**Crystals of three elements and their maximum zone-centre phonon frequency without LO shift and density of states near the Fermi level**

We consider here 7 crystals of three elements, whose maximum zone-centre phonon frequency without LO shift and density of states near the Fermi level were computed with PBEsol in the unnamed plane-wave code and are listed in the table that follows.

```
crystal	structure	max. phonon at Γ, no LO shift (cm⁻¹)	DOS within 0.2 eV of the Fermi level (states/eV per atom)
ZnSnSe2	R-3m	155.1	0.157
NiCu2Pb	Heusler	175.7	0.463
TiVGe	I4/mmm	326.2	0.565
Ca2Cr2O5	P4/mmm	629.0	0.599
Zn2AlCu5	I4/mmm	300.7	0.270
Ti5Ru4W	P4/mmm	366.4	0.488
TaWN2	Pmm2	602.2	0.385
```

The extremes of density of states near the Fermi level are found in Ca2Cr2O5 (0.599 states/eV per atom) and ZnSnSe2 (0.157 states/eV per atom). There is a general tendency for the maximum zone-centre phonon frequency without LO shift to be higher in those crystals whose density of states near the Fermi level is higher. Compare TiVGe with TaWN2. With 0.565 states/eV per atom against 0.385 states/eV per atom, TiVGe has a higher density of states near the Fermi level, yet its maximum zone-centre phonon frequency without LO shift of 326.2 cm⁻¹ is lower than the 602.2 cm⁻¹ of TaWN2.